## Band gaps results for crystals that contain sulfur

Calculations with LDA (VWN) in FLEUR were carried out for 9 crystals that contain sulfur. The table lists the resulting band gaps. All calculations used structures previously relaxed at the PBE level. Unlike the other columns, the mean atomic mass came directly from the composition.

```
crystal             mean atomic mass (u)  band gap (eV)
Pb5Te4S (I4/mmm)                  157.85            0.4
Cs2S (P6_3/mmc)                    99.29            1.8
Cd6TeSe2S3 (P3m1)                  88.02            0.0
TiSnS4 (Imma)                      49.14            0.0
Ca2ZnCdS4 (P4/mmm)                 48.27            0.0
ZrSO (P4/nmm)                      46.43            0.7
Mg2SeS (P3m1)                      39.91            2.5
TiS2 (Fd-3m)                       37.33            0.0
MgS2 (P6_3/mmc)                    29.48            0.8
```

The mean atomic mass and the band gap appeared unrelated for this set.